**Crystals of the Cu3Au type and their computed maximum zone-centre phonon frequency without LO shift, lattice parameter a, density and minimum optical phonon frequency**

Here is what I got for 9 crystals of the Cu3Au type. The table lists their maximum zone-centre phonon frequency without LO shift, lattice parameter a, density and minimum optical phonon frequency, all calculated with rev-vdW-DF2 in CP2K.

| crystal | max. phonon at Γ, no LO shift (cm⁻¹) | a (Å) | density (g/cm³) | min. optical phonon at Γ (cm⁻¹) |
|---|---|---|---|---|
| YPt3 | 200.16 | 4.1040 | 16.2 | 119.7 |
| TiPd3 | 218.23 | 3.9055 | 10.2 | 136.9 |
| InIr3 | 201.69 | 3.9736 | 18.3 | 87.2 |
| YPb3 | 113.17 | 4.9385 | 9.8 | 62.2 |
| GaIr3 | 194.56 | 3.8645 | 18.6 | 74.5 |
| AlIr3 | 255.65 | 3.8459 | 17.6 | 90.0 |
| ScPd3 | 212.73 | 3.9832 | 9.6 | 133.2 |
| YSn3 | 140.02 | 4.7590 | 6.9 | 70.8 |
| YGa3 | 193.86 | 4.2721 | 6.3 | −35.5 |

The density ranges from 6.3 g/cm³ for YGa3 up to 18.6 g/cm³ for GaIr3. The lattice parameter a and the density run against each other fairly well: a larger lattice parameter a mostly means a lower density, with some exceptions. It doesn't hold for every pair. For YPb3 I get a lattice parameter a of 4.9385 Å and a density of 9.8 g/cm³, for YGa3 a lattice parameter a of 4.2721 Å and a density of 6.3 g/cm³, so YPb3 has the larger lattice parameter a but its density is higher. I get a mean density of 18.2 g/cm³ for the 3 crystals that contain iridium and 9.8 g/cm³ for all others. Going down the group (AlIr3 17.6 g/cm³, GaIr3 18.6 g/cm³, InIr3 18.3 g/cm³), the density doesn't change in one direction all the way. In the table I list imaginary frequencies as negative numbers, so any negative entry means the structure is not stable in this form.